## Bulk modulus and cohesive energy for a set of crystals of two elements

For 13 crystals of two elements, I calculated the bulk modulus and cohesive energy with LDA in the unnamed code. The results are in the table below. The mean atomic mass in the table is not a result of the calculations. It follows directly from the formula.

| crystal | structure | mean atomic mass (u) | bulk modulus (GPa) | cohesive energy (eV/atom) |
|---|---|---|---|---|
| TaSe2 | P-3m1 | 112.96 | 44 | 6.37 |
| MgTe | P6_3/mmc | 75.95 | 53 | 3.39 |
| SnGe3 | I4/mmm | 84.15 | 71 | 4.16 |
| InAs | Fm-3m | 94.87 | 77 | 3.61 |
| YGa2 | AlB2 type | 76.12 | 84 | 4.68 |
| HgF2 | fluorite | 79.53 | 119 | 3.04 |
| ZrAu2 | I4/mmm | 161.72 | 179 | 6.03 |
| AlPd | CsCl type | 66.70 | 183 | 5.46 |
| CoSi2 | fluorite | 38.37 | 203 | 6.37 |
| ZrRu | CsCl type | 96.15 | 211 | 8.74 |
| WP2 | C2/m | 81.93 | 211 | 6.84 |
| Ta2H | C222 | 120.97 | 223 | 7.44 |
| AlIr | CsCl type | 109.60 | 260 | 7.61 |

At 8.74 eV/atom, the cohesive energy of ZrRu is the highest in the table. That of HgF2, at 3.04 eV/atom, is the lowest. The bulk modulus and the cohesive energy tend to rise together: crystals with a higher bulk modulus mostly show a higher cohesive energy. An exception can be seen in HgF2, whose bulk modulus (119 GPa) is higher than that of TaSe2 (44 GPa), while its cohesive energy (3.04 eV/atom) is lower than that of TaSe2 (6.37 eV/atom).